Computed minimum direct gap and effective electron mass across crystals of space group P3m1

The values below are minimum direct gap and effective electron mass of 9 crystals of space group P3m1, computed with optB88-vdW as implemented in VASP. Before these calculations, all structures had been relaxed with PBE+D3(BJ).

```
crystal,minimum direct gap (eV),electron mass (mₑ)
Ga8TeSe7,0.448,0.09
Ga7InSe8,0.518,0.09
Ga3InSe2S2,0.755,0.13
Ga2SeS,1.024,0.15
Sn4Se5S3,0.736,0.30
Sn3SeS5,1.123,0.36
WMoSe2S2,1.458,0.52
Zr2SeS3,1.015,0.56
Mo4SeS7,1.259,0.65
```

- The minimum direct gap ranges from 0.448 eV for Ga8TeSe7 to 1.458 eV for WMoSe2S2.
- Where the minimum direct gap is larger, the effective electron mass is usually larger too.
- The tendency does not hold for Sn3SeS5 and Zr2SeS3. With 1.123 eV against 1.015 eV, Sn3SeS5 leads in minimum direct gap, while its effective electron mass of 0.36 mₑ is smaller than the 0.56 mₑ of Zr2SeS3.
- In minimum direct gap, Ga2SeS and Zr2SeS3 are close, at 1.024 eV and 1.015 eV, yet in effective electron mass they are well apart, at 0.15 mₑ and 0.56 mₑ.
- The mean minimum direct gap is 0.686 eV among the 4 crystals that contain gallium and 1.118 eV among the others.